A table of mean nearest-neighbour distance, ionisation energy, minimum direct gap and electron affinity for films with (11-20) faces

We calculated the mean nearest-neighbour distance, ionisation energy, minimum direct gap and electron affinity of 13 films with (11-20) faces with r2SCAN+rVV10, using the unnamed plane-wave code, and collected the results in the table.

| crystal | crystal structure | film | mean nearest-neighbour distance (Å) | ionisation energy (eV) | minimum direct gap (eV) | electron affinity (eV) |
|---|---|---|---|---|---|---|
| Y2ZnNiO6(11-20) | R-3 | 5.4 Å | 1.932 | 6.459 | 0.7 | 5.8 |
| In2O3(11-20) | R-3c | 5.5 Å | 2.076 | 6.755 | 1.3 | 5.5 |
| Cs2TiBr3Cl3(11-20) | R3m | 3.7 Å | 2.651 | 6.749 | 2.3 | 4.5 |
| CdPbTe2(11-20) | R-3m | 9.0 Å | 2.875 | 5.002 | 1.3 | 4.2 |
| Sc2Tl5Bi3Te10(11-20) | – | 11 Å, Sc at the surface | 3.018 | 4.774 | 0.9 | 4.1 |
| RbPb2AsBr2(11-20) | P-6m2 | 6.4 Å | 3.028 | 4.611 | 0.8 | 3.8 |
| MgCdS2(11-20) | P3m1 | 6.1 Å | 2.418 | 6.438 | 3.0 | 3.4 |
| SrCaCu2P2(11-20) | P-3m1 | 6.0 Å | 2.475 | 3.973 | 0.7 | 3.3 |
| MgZnO2(11-20) | R3m | 4.8 Å | 1.887 | 5.623 | 2.4 | 3.2 |
| ScInN2(11-20) | – | 7 Å, Sc at the surface | 2.059 | 4.744 | 1.8 | 3.1 |
| ZnS(11-20) | wurtzite | 3.8 Å | 2.242 | 6.558 | 3.6 | 2.9 |
| LiTaO3(11-20) | R3c | 5.2 Å | 1.859 | 6.591 | 4.4 | 2.2 |
| CaClF(11-20) | P6_3/mmc | 5.9 Å | 2.374 | 6.867 | 5.6 | 1.2 |

Compare the minimum direct gap and electron affinity columns: a larger minimum direct gap tends to go with a smaller electron affinity. SrCaCu2P2(11-20) and Cs2TiBr3Cl3(11-20) break the rule: Cs2TiBr3Cl3(11-20) has a larger minimum direct gap (2.3 eV against 0.7 eV) and still a larger electron affinity (4.5 eV against 3.3 eV). Take one more pair, MgCdS2(11-20) and ScInN2(11-20). The minimum direct gap is 3.0 eV for MgCdS2(11-20) and 1.8 eV for ScInN2(11-20), so MgCdS2(11-20) has the larger minimum direct gap. Still, the electron affinity of MgCdS2(11-20) (3.4 eV) is larger than that of ScInN2(11-20) (3.1 eV). The electron affinity ranges from 1.2 eV for CaClF(11-20) up to 5.8 eV for Y2ZnNiO6(11-20).